This data set lists the formation energy, shear modulus, transverse speed of sound and elastic constant C13 of 17 crystals that contain silicon, all calculated with LDA in CP2K.

```
crystal          formation energy (eV/atom)  shear modulus (GPa)  transverse speed of sound (km/s)  C13 (GPa)
CdSiAs2 (I-42d)                      -0.097                 35.0                               2.6         57
MgSiP2 (I-42d)                       -0.408                 35.6                               3.9         66
Si5Pb (P3m1)                          0.195                 45.7                               3.2         39
Si5Sn3 (P-4m2)                        0.137                 47.0                               3.3         49
Si3Sn (P3m1)                          0.134                 48.4                               3.6         31
Si3Sn2C (P3m1)                        0.403                 48.5                               3.2         43
Si7Sn3 (R3m)                          0.138                 50.3                               3.6         35
SiGe9 (R3m)                           0.009                 57.2                               3.3         29
SiGePbC (P3m1)                        0.615                 59.9                               2.9         28
Si6SnC (R3m)                          0.284                 63.2                               4.3         53
Si5C (P3m1)                           0.284                 64.1                               5.0         66
Si5Ge (P3m1)                          0.007                 64.4                               4.7         41
Si2SnC (I-42d)                        0.319                 81.1                               4.1         89
ZnSiN2 (P3m1)                        -0.829                100.9                               4.5         98
ZrSiS (P4/nmm)                       -1.451                104.3                               4.5         86
MnSi2 (I4/mcm)                       -0.272                127.0                               5.0        102
SiO2 (rutile)                        -3.056                223.3                               7.2        187
```

In general, the transverse speed of sound follows the elastic constant C13: where the elastic constant C13 is higher, the transverse speed of sound is usually higher too. An example that runs the other way is CdSiAs2, whose elastic constant C13 of 57 GPa is higher than the 31 GPa of Si3Sn, while its transverse speed of sound, 2.6 km/s, is lower than the 3.6 km/s found for Si3Sn. Of all entries, SiO2 has the highest elastic constant C13, at 187 GPa, while SiGePbC has the lowest elastic constant C13, at 28 GPa.